For 9 crystals that contain vanadium, the table reports densities of states near the Fermi level as obtained from calculations with r2SCAN. These calculations were carried out in VASP. The geometries used here come from an earlier relaxation with PBEsol. The mean atomic mass is included for reference. It is obtained from the formula rather than computed.

| crystal | structure | DOS within 0.2 eV of the Fermi level (states/eV per atom) | mean atomic mass (u) |
|---|---|---|---|
| VSi3 | Pm-3n | 0.441 | 33.8 |
| TaVN | P4/nmm | 0.402 | 82.0 |
| TiTa4VC4 | C2/m | 0.247 | 87.1 |
| NbV3C2N2 | Pmm2 | 0.699 | 37.2 |
| VTeO | Cmmm | 0.461 | 64.8 |
| Ti2VSi3 | Amm2 | 0.558 | 38.5 |
| ZrTiVN3 | I4mm | 0.525 | 38.7 |
| V2N | P-31m | 0.513 | 38.6 |
| ScVInC | P-6m2 | 0.392 | 55.7 |

Across the table, the density of states near the Fermi level is highest for NbV3C2N2 and lowest for TiTa4VC4. The two values are 0.699 states/eV per atom and 0.247 states/eV per atom. The data show a tendency for the density of states near the Fermi level and the mean atomic mass to move in opposite directions. A crystal with a higher density of states near the Fermi level mostly has a lower mean atomic mass. ZrTiVN3 runs against this tendency when compared with VSi3. Its density of states near the Fermi level is higher, with 0.525 states/eV per atom as opposed to 0.441 states/eV per atom. Its mean atomic mass, however, is higher, with 38.7 u as opposed to 33.8 u. Averaged over the 4 crystals that contain nitrogen, the density of states near the Fermi level is 0.535 states/eV per atom. For the rest of the table the mean is 0.420 states/eV per atom.